### A table of maximum atomic spin moment, band gap and density for crystals that contain iron

Each row of the table below is one of 10 crystals that contain iron. The columns give the maximum atomic spin moment, band gap and density, which we calculated with r2SCAN in VASP.

| crystal | max. spin moment of an atom (μB) | band gap (eV) | density (g/cm³) |
|---|---|---|---|
| BaTiFe2O6 (R3) | 4.0 | 1.5 | 5.5 |
| LaFe2BiO6 (R-3) | 4.0 | 1.1 | 6.2 |
| Mn3Fe3Sb2P (P-6) | 3.5 | 0.0 | 7.6 |
| Fe2Sb (P4/nmm) | 2.9 | 0.0 | 7.9 |
| FeSb (P6/mmm) | 2.7 | 0.0 | 7.8 |
| Nb2FeCo3 (P6_3/mmc) | 2.7 | 0.0 | 8.8 |
| Fe6TeSe5 (R32) | 3.2 | 0.7 | 6.4 |
| La2TiFeO6 (Amm2) | 3.6 | 1.2 | 4.0 |
| HfFe2PbO6 (R32) | 4.1 | 0.3 | 8.4 |
| Ba2TaFeO6 (P4/mmm) | 4.0 | 0.0 | 7.5 |

When we sorted the crystals by band gap, the density mostly went the other way: where the band gap was larger, the density was usually lower. The trend breaks for HfFe2PbO6 and Mn3Fe3Sb2P. Although the band gap of HfFe2PbO6 is larger (0.3 eV, compared with 0.0 eV for Mn3Fe3Sb2P), the density of HfFe2PbO6 is higher (8.4 g/cm³, compared with 7.6 g/cm³). The 3 crystals that contain antimony had a mean band gap of 0.0 eV. For the other crystals the mean was 0.7 eV.